## Change in volume per atom and distance to the site's neighbours of point defects in crystals that contain carbon

The table below lists the change in volume per atom and distance to the site's neighbours of 9 point defects in crystals that contain carbon, all of which I calculated with PBE in VASP 6.6.1.

```json
[
  {"crystal": "NbVCN", "crystal structure": "R3m", "defect": "Cl-doped, cell of 28 atoms", "change in volume (%)": 3.97, "mean distance to neighbours (Å)": 2.51},
  {"crystal": "GeC", "crystal structure": "zinc blende", "defect": "Ga-doped, cell of 32 atoms", "change in volume (%)": 4.84, "mean distance to neighbours (Å)": 2.27},
  {"crystal": "TaNbC", "crystal structure": "P3m1", "defect": "11.1% Hf", "change in volume (%)": 0.62, "mean distance to neighbours (Å)": 2.26},
  {"crystal": "HfC", "crystal structure": "rock salt", "defect": "V-doped, cell of 32 atoms", "change in volume (%)": -1.66, "mean distance to neighbours (Å)": 2.25},
  {"crystal": "TiSiC2", "crystal structure": "P6_3mc", "defect": "12.5% Bi", "change in volume (%)": 2.51, "mean distance to neighbours (Å)": 2.24},
  {"crystal": "Hf3Al4C6", "crystal structure": "R-3m", "defect": "6.25% Sn", "change in volume (%)": 1.10, "mean distance to neighbours (Å)": 2.18},
  {"crystal": "K2PtC2", "crystal structure": "P-3m1", "defect": "25% Au, +2% biaxial strain in the (0001) plane", "change in volume (%)": 0.15, "mean distance to neighbours (Å)": 1.99},
  {"crystal": "TiSi2C3", "crystal structure": "P6_3mc", "defect": "16.7% N", "change in volume (%)": -1.30, "mean distance to neighbours (Å)": 1.95},
  {"crystal": "SiPbC2", "crystal structure": "P3m1", "defect": "25% N", "change in volume (%)": 6.22, "mean distance to neighbours (Å)": 1.74}
]
```

In this table the change in volume per atom and the distance to the site's neighbours show no clear relation. No crystal here exceeds the change in volume per atom of SiPbC2 with 25% N, which is 6.22 %, and none falls below that of V-doped HfC, which is -1.66 %.